Here we collect calculated ionisation energy and minimum direct gap for 17 films that contain boron. The calculations used HSE06@PBE and were run in GPAW 26.7.0. The crystal structures had been relaxed with PBEsol before these calculations.

```json
[
  {"crystal": "AlBPN(11-20)", "crystal structure": "R3m", "film": "9.5 Å", "ionisation energy (eV)": 5.52, "minimum direct gap (eV)": 2.15},
  {"crystal": "BAs(110)", "crystal structure": "zinc blende", "film": "21.9 Å", "ionisation energy (eV)": 5.38, "minimum direct gap (eV)": 2.24},
  {"crystal": "InBAsP(100)", "crystal structure": "Pmn2_1", "film": "5.5 Å", "ionisation energy (eV)": 5.46, "minimum direct gap (eV)": 1.06},
  {"crystal": "BC2N(110)", "crystal structure": "P222_1", "film": "5.1 Å", "ionisation energy (eV)": 6.31, "minimum direct gap (eV)": 2.73},
  {"crystal": "AlGaBP3(010)", "crystal structure": "Imm2", "film": "7.2 Å", "ionisation energy (eV)": 5.43, "minimum direct gap (eV)": 1.77},
  {"crystal": "GaBN2(11-20)", "crystal structure": "R3m", "film": "5.8 Å", "ionisation energy (eV)": 6.17, "minimum direct gap (eV)": 3.60},
  {"crystal": "NbBO4(110)", "crystal structure": "I4_1/amd", "film": "8.8 Å", "ionisation energy (eV)": 9.11, "minimum direct gap (eV)": 4.78},
  {"crystal": "Al5B2N7(110)", "crystal structure": "–", "film": "11 Å, B at the surface", "ionisation energy (eV)": 7.35, "minimum direct gap (eV)": 2.73},
  {"crystal": "AlBAsN(11-20)", "crystal structure": "R3m", "film": "9.8 Å", "ionisation energy (eV)": 5.06, "minimum direct gap (eV)": 1.64},
  {"crystal": "AlBN2(010)", "crystal structure": "Cm", "film": "4.1 Å", "ionisation energy (eV)": 5.76, "minimum direct gap (eV)": 2.74},
  {"crystal": "AlB3N4(11-20)", "crystal structure": "P3m1", "film": "5.4 Å", "ionisation energy (eV)": 6.38, "minimum direct gap (eV)": 3.89},
  {"crystal": "GaBSO2(010)", "crystal structure": "Ima2", "film": "9.0 Å", "ionisation energy (eV)": 7.04, "minimum direct gap (eV)": 2.31},
  {"crystal": "BPC2(110)", "crystal structure": "P222_1", "film": "5.7 Å", "ionisation energy (eV)": 4.72, "minimum direct gap (eV)": 0.55},
  {"crystal": "Al2BAs3(11-20)", "crystal structure": "P3m1", "film": "7.6 Å", "ionisation energy (eV)": 5.55, "minimum direct gap (eV)": 1.56},
  {"crystal": "AlB3PN3(010)", "crystal structure": "Cm", "film": "5.6 Å", "ionisation energy (eV)": 6.13, "minimum direct gap (eV)": 2.97},
  {"crystal": "RbBSe3(010)", "crystal structure": "P2_1/c", "film": "12.3 Å", "ionisation energy (eV)": 4.37, "minimum direct gap (eV)": 2.74},
  {"crystal": "BN(110)", "crystal structure": "zinc blende", "film": "14.0 Å", "ionisation energy (eV)": 7.60, "minimum direct gap (eV)": 4.53}
]
```

- The minimum direct gap and the ionisation energy tend to go together in this table: a larger minimum direct gap usually comes with a higher ionisation energy.
- RbBSe3(010) and Al2BAs3(11-20) go against this trend. RbBSe3(010) has the larger minimum direct gap of the two (2.74 eV against 1.56 eV), yet its ionisation energy (4.37 eV) is lower than that of Al2BAs3(11-20) (5.55 eV).
- The same kind of deviation appears when GaBN2(11-20) is compared with Al5B2N7(110). The minimum direct gap is larger for GaBN2(11-20) than for Al5B2N7(110), at 3.60 eV and 2.73 eV respectively, whereas the ionisation energy is lower for GaBN2(11-20) than for Al5B2N7(110), at 6.17 eV against 7.35 eV.
- If we separate out the 4 crystals that contain arsenic, their mean minimum direct gap comes to 1.62 eV, against 2.88 eV for the rest.
- BC2N(110) and RbBSe3(010) have nearly the same minimum direct gap (2.73 eV and 2.74 eV) but clearly different ionisation energies: 6.31 eV and 4.37 eV.